## Band gaps of crystals that contain gallium

For 10 crystals that contain gallium we computed the band gaps with PBE0@PBE in GPAW, and the results are collected in the table. We did not relax the structures with the same method. They had been relaxed with PBE+D3(BJ) before these calculations. Unlike the other columns, the mean atomic mass needs no calculation. It follows from the formula.

| crystal | mean atomic mass (u) | band gap (eV) |
|---|---|---|
| GaS (R-3m) | 50.89 | 2.91 |
| GaSe (P6_3mc) | 74.35 | 2.15 |
| GaInSe2 (P3m1) | 85.62 | 1.67 |
| Al3Ga5Te8 (P3m1) | 90.65 | 1.46 |
| GaSe (P6_3/mmc) | 74.35 | 2.31 |
| GaTe (C2/m) | 98.66 | 1.92 |
| Ga2TeSe (P-3m1) | 86.50 | 1.69 |
| GaSe (P-6m2) | 74.35 | 2.19 |
| AlGa2B3N6 (Amm2) | 23.57 | 4.81 |
| Al2GaB3N6 (Cm) | 20.01 | 3.60 |

- The band gap and the mean atomic mass broadly run against each other here. Where the band gap is larger, the mean atomic mass is mostly lower.
- Compare GaTe with GaInSe2. Although GaTe has a larger band gap (1.92 eV versus 1.67 eV), its mean atomic mass is higher (98.66 u versus 85.62 u).
- The largest band gap belongs to AlGa2B3N6 (4.81 eV), the smallest band gap to Al3Ga5Te8 (1.46 eV).
- Of the crystals in the table, 3 contain aluminium. Their mean band gap is 3.29 eV, while the others have a mean of 2.12 eV.